# Table of defect formation energy and gap between filled and empty levels, point defects in crystals that contain germanium

For 6 point defects in crystals that contain germanium, defect formation energy and gap between filled and empty levels were calculated with PBE, using GPAW. The results are tabulated below.

| crystal | crystal structure | defect | defect formation energy (eV) | gap between filled and empty levels (eV) |
|---|---|---|---|---|
| GeSnSb4Te8 | P1 | Sb interstitial, cell of 29 atoms | 0.0 | 0.0 |
| SiGe3 | R-3m | Ge-on-Si antisite, cell of 72 atoms | −0.1 | 0.3 |
| Si5Ge3 | C2/c | Ge-on-Si antisite (site 3 of 3), cell of 32 atoms | 0.0 | 0.6 |
| InCuGeS4 | I-4 | S-on-Ge antisite, cell of 35 atoms | 3.2 | 0.7 |
| Ge2SiN4 | Imma | Ge-on-Si antisite, cell of 28 atoms | 2.4 | 2.3 |
| Si3GeO8 | P2/m | O vacancy (site 4 of 4), cell of 47 atoms | 6.1 | 2.6 |

Of all entries, the O vacancy in Si3GeO8 shows the largest gap between filled and empty levels (2.6 eV) and the Sb interstitial in GeSnSb4Te8 the smallest (0.0 eV). A higher defect formation energy generally goes with a larger gap between filled and empty levels, though not in every case. The Sb interstitial in GeSnSb4Te8 and the Ge-on-Si antisite in SiGe3 go against this tendency. The Sb interstitial in GeSnSb4Te8 has the higher defect formation energy (0.0 eV against −0.1 eV), yet its gap between filled and empty levels is smaller: 0.0 eV against 0.3 eV. Neutral defects only. Each energy assumes atoms are exchanged with the pure elements.